### Calculated lattice parameter c and maximum zone-centre phonon frequency without LO shift of crystals of space group R3c that contain oxygen

For 14 crystals of space group R3c that contain oxygen, the lattice parameter c and maximum zone-centre phonon frequency without LO shift were calculated with PBEsol in the unnamed plane-wave code. The results are given in the following table.

| crystal | c (Å) | max. phonon at Γ, no LO shift (cm⁻¹) |
|---|---|---|
| LaYO3 | 14.98 | 588.9 |
| YScO3 | 14.27 | 639.9 |
| NaBiO3 | 14.19 | 620.7 |
| MgHfO3 | 14.18 | 749.2 |
| CdSnO3 | 14.06 | 676.2 |
| ScGaO3 | 13.74 | 643.9 |
| NaNbO3 | 13.72 | 903.6 |
| MgTiO3 | 13.69 | 782.1 |
| ScCrO3 | 13.60 | 656.8 |
| SrTiO3 | 13.47 | 823.1 |
| CaTiO3 | 13.33 | 814.8 |
| MgSiO3 | 12.42 | 831.0 |
| Ag3AsO4 | 10.74 | 754.2 |
| Ag3PO4 | 10.62 | 985.6 |

Of the crystals in the table, LaYO3 has the largest lattice parameter c, at 14.98 Å, and Ag3PO4 has the smallest, at 10.62 Å. In general, crystals with a larger lattice parameter c have a lower maximum zone-centre phonon frequency without LO shift, although the relation is not strict. The tendency is not followed by NaNbO3 and Ag3AsO4. Here NaNbO3 has the larger lattice parameter c, 13.72 Å compared with 10.74 Å, while its maximum zone-centre phonon frequency without LO shift of 903.6 cm⁻¹ is higher than the value of 754.2 cm⁻¹ for Ag3AsO4. The lattice parameter c is nearly the same for Ag3AsO4 and Ag3PO4 (10.74 Å and 10.62 Å), but their maximum zone-centre phonon frequencies without LO shift differ clearly, at 754.2 cm⁻¹ and 985.6 cm⁻¹.